The mean nearest-neighbour distance, formation energy and band gap of selected crystals that contain nitrogen, as calculated

What follows is a table of mean nearest-neighbour distance, formation energy and band gap for 6 crystals that contain nitrogen, computed with CP2K at the LDA level. The column with the mean atomic mass is taken from the formula of each crystal rather than from the calculations.

| crystal | mean atomic mass (u) | mean nearest-neighbour distance (Å) | formation energy (eV/atom) | band gap (eV) |
|---|---|---|---|---|
| YScAlN3 (P2/m) | 33.8 | 2.18 | -1.901 | 0.230 |
| Al2GaBN4 (Pmm2) | 23.8 | 1.79 | -1.269 | 2.678 |
| Al5GaP4N2 (Cm) | 29.7 | 2.08 | -0.713 | 0.191 |
| Ga4InN5 (Imm2) | 46.4 | 1.95 | -0.657 | 1.079 |
| ZnSe3N (C2/m) | 63.3 | 2.01 | 0.189 | 0.000 |
| ZnTe3N (C2/m) | 92.4 | 2.22 | 0.333 | 0.000 |

In general, the band gap runs against the mean atomic mass: where the mean atomic mass is higher, the band gap is usually smaller. An example that runs the other way is Ga4InN5, whose mean atomic mass of 46.4 u is higher than the 29.7 u of Al5GaP4N2, while its band gap, 1.079 eV, is larger than the 0.191 eV found for Al5GaP4N2. Averaged over the 3 crystals that contain gallium, the band gap is 1.316 eV. For the remaining crystals the mean is 0.077 eV.

Whether every crystal in this set can be made is not something these calculations reveal, and some of the structures exist only on paper.